**Effective hole mass and lattice parameter a of crystals with the rock-salt structure**

For 12 crystals with the rock-salt structure we compute the effective hole mass and lattice parameter a with r2SCAN+D3(BJ), using GPAW 26.7.0, and collect the results in the table below.

| crystal | hole mass (mₑ) | a (Å) |
|---|---|---|
| SrSe | 0.468 | 6.24 |
| AgBr | 0.558 | 5.75 |
| SrS | 0.566 | 6.01 |
| BaS | 0.589 | 6.41 |
| CuBr | 0.667 | 5.32 |
| AgCl | 0.692 | 5.50 |
| MgO | 0.904 | 4.19 |
| NaBr | 1.020 | 5.89 |
| KI | 1.054 | 7.01 |
| NaCl | 1.295 | 5.55 |
| RbBr | 1.465 | 6.86 |
| KCl | 1.667 | 6.21 |

The effective hole mass spans a range from 0.468 mₑ for SrSe to 1.667 mₑ for KCl. In this table the effective hole mass and the lattice parameter a show no clear relation.